A survey of Debye temperature, shear modulus and minimum direct gap in crystals of space group C2/m

The table below lists the Debye temperature, shear modulus and minimum direct gap of 18 crystals of space group C2/m, all calculated with PBEsol in the unnamed plane-wave code.

```
crystal     elastic Debye temperature (K)  shear modulus (GPa)  minimum direct gap (eV)
Sc4InN5                            754.40                141.0                    1.312
Sc2GaIn2N5                         614.79                117.2                    1.560
SrTaNO2                            522.91                111.1                    1.156
Mg2TiGeO6                          643.84                 78.0                    2.463
MgZn4O5                            545.13                 76.4                    1.693
Lu2Si2O7                           466.28                 66.0                    4.646
GaInCu2O4                          398.64                 47.9                    0.689
SrCaZn4P4                          397.54                 46.1                    0.954
Ti3Pb2O8                           349.74                 40.5                    1.723
SiSn                               318.58                 37.9                    0.326
MgAs2O6                            426.99                 36.1                    2.740
Y2InCu3O6                          337.61                 33.0                    1.910
YS2                                334.61                 30.3                    1.978
Pb7Te2S5                           210.19                 29.4                    0.239
CdPb5S6                            221.34                 28.2                    0.721
Sr2Nb2O7                           310.07                 23.4                    4.200
Ba3MoO6                            249.94                 21.7                    2.444
NaCu7O4                            129.39                  4.5                    0.884
```

On the whole, the shear modulus is higher in crystals whose Debye temperature is higher, although not in every case. One exception is MgAs2O6: its Debye temperature of 426.99 K is higher than that of SrCaZn4P4 (397.54 K), but its shear modulus, 36.1 GPa, is lower than the 46.1 GPa of SrCaZn4P4. Another case is Y2InCu3O6 compared with SiSn. Although Y2InCu3O6 has a higher Debye temperature (337.61 K versus 318.58 K), its shear modulus (33.0 GPa) is lower than that of SiSn (37.9 GPa). In this set, no crystal exceeds Sc4InN5 in shear modulus (141.0 GPa), and none falls below NaCu7O4 (4.5 GPa).